## Calculated net spin moment per atom and density of states near the Fermi level across crystals that contain lead

The table lists the net spin moment per atom and density of states near the Fermi level of 6 crystals that contain lead, which we calculate with revPBE in GPAW 26.7.0. Before these calculations, we relax the crystal structures with PBE. We derive the mean atomic mass from the formula, not from the calculations.

| crystal | structure | net moment per atom (μB) | DOS within 0.2 eV of the Fermi level (states/eV per atom) | mean atomic mass (u) |
|---|---|---|---|---|
| TiMnPb2O6 | P4/mmm | 0.301 | 0.14 | 61.3 |
| Mn6GaPbC2 | P4/mmm | 0.906 | 0.76 | 63.1 |
| ZrFePb2O6 | Fm-3m | 0.200 | 0.38 | 65.7 |
| Mn6GePb | P4/mmm | 1.757 | 0.95 | 76.2 |
| MnCo2RuPb2 | P-3m1 | 0.938 | 0.55 | 114.7 |
| Mn2NiAuPb2 | R3m | 1.329 | 0.48 | 130.0 |

Crystals with a higher density of states near the Fermi level mostly have a larger net spin moment per atom as well. An exception is Mn6GaPbC2, whose density of states near the Fermi level of 0.76 states/eV per atom is higher than that of Mn2NiAuPb2 (0.48 states/eV per atom), while its net spin moment per atom, 0.906 μB, is smaller than that of Mn2NiAuPb2, 1.329 μB.